Values of surface energy, mean nearest-neighbour distance and work function for films that contain silicon

For 11 films that contain silicon, the table gives the surface energy, mean nearest-neighbour distance and work function, all calculated in the unnamed code at the LDA level.

| crystal | crystal structure | film | surface energy (J/m²) | mean nearest-neighbour distance (Å) | work function (eV) |
|---|---|---|---|---|---|
| RuSi(001) | P2_13 | 11.7 Å | 2.52 | 2.38 | 4.919 |
| YIr2Si2(100) | I4/mmm | 8.0 Å | 2.45 | 2.47 | 4.659 |
| MoSiC2(11-20) | P6_3mc | 7.7 Å | 2.26 | 1.87 | 4.866 |
| WSiGe(010) | Cmmm | 8.0 Å | 2.11 | 2.53 | 4.601 |
| Pt2SiGe(010) | Pmc2_1 | 11.9 Å | 2.07 | 2.39 | 4.931 |
| Pd2Si(10-10) | P-62m | 16.7 Å | 1.88 | 2.40 | 5.045 |
| NiPdSi2(010) | P2_1/m | 5.1 Å | 1.86 | 2.24 | 4.803 |
| TiCoNiSi6(100) | I4mm | 3.6 Å | 1.69 | 2.31 | 4.888 |
| Si4Ge3C(010) | Cm | 5.5 Å | 1.13 | 2.13 | 5.130 |
| SiGe2C(11-20) | R3m | 7.1 Å | 1.02 | 1.99 | 4.648 |
| SiSn2C(11-20) | R3m | 5.8 Å | 0.84 | 2.09 | 4.771 |

Knowing the mean nearest-neighbour distance of a crystal here doesn't tell you much about its work function. The work function ranges from 4.601 eV for WSiGe(010) up to 5.130 eV for Si4Ge3C(010).